## Densities of states near the Fermi level in crystals that contain selenium from calculations

This table lists the densities of states near the Fermi level of 11 crystals that contain selenium. The values were calculated with PBE in SIESTA. A relaxation with PBEsol was done first. The calculations here use the resulting structures. The calculations did not produce the mean atomic mass. It was worked out from the formula.

```
crystal     structure  DOS within 0.2 eV of the Fermi level (states/eV per atom)  mean atomic mass (u)
V3Te2Se         P-6m2                                                      0.911                    81
CsLaZr2Se6      P-6m2                                                      0.282                    93
TlCu2Se2       I4/mmm                                                      0.449                    98
Ta3Te2Se        P-6m2                                                      0.777                   146
CdSnSeO2       P4/mmm                                                      0.210                    68
PtGe3TeSe3     P4/mmm                                                      0.285                    97
Zn5TeSe2S2       I4mm                                                      0.104                    68
CuGe3TeSe3     P4/mmm                                                      0.451                    81
ZrHfSe4          R-3m                                                      0.334                    98
HfSnSe4         P-4m2                                                      0.190                   102
V2SeS            Pmmn                                                      0.852                    53
```

The table spans values of the density of states near the Fermi level from 0.104 states/eV per atom to 0.911 states/eV per atom. The top value is found for V3Te2Se. The bottom value is found for Zn5TeSe2S2. Knowing the mean atomic mass of a crystal in this table does not help much to guess its density of states near the Fermi level.